Table of Debye temperature and elastic constant C44 for crystals that contain thorium

This table covers Debye temperature and elastic constant C44 for 9 crystals that contain thorium. The numbers come from calculations. They were run in UPET 0.3.1 with PET-OMat-S.

\begin{tabular}{lrrr}
\hline
crystal & structure & elastic Debye temperature (K) & C44 (GPa) \\
\hline
ThRu2Si2 & I4/mmm & 390.1 & 85.8 \\
ThPt5 & P6/mmm & 258.3 & 75.1 \\
ThNi5 & P6/mmm & 354.5 & 70.6 \\
ThAl2Au2 & P4/nmm & 256.3 & 58.4 \\
ThIrPb & P-62m & 213.7 & 58.2 \\
Th2Zn & I4/mcm & 170.3 & 25.5 \\
Th2Ag & I4/mcm & 139.3 & 23.7 \\
ThSb2 & P4/nmm & 193.1 & 19.2 \\
ThFe2 & cubic Laves & 141.5 & 16.0 \\
\hline
\end{tabular}

ThRu2Si2 has the highest elastic constant C44 in the table, at 85.8 GPa. ThFe2 has the lowest, at 16.0 GPa. The elastic constant C44 tends to follow the Debye temperature. Crystals whose Debye temperature is higher mostly have an elastic constant C44 that is higher. An exception is ThNi5 compared with ThPt5. Its Debye temperature is higher: 354.5 K versus 258.3 K. Its elastic constant C44 is lower: 70.6 GPa versus 75.1 GPa.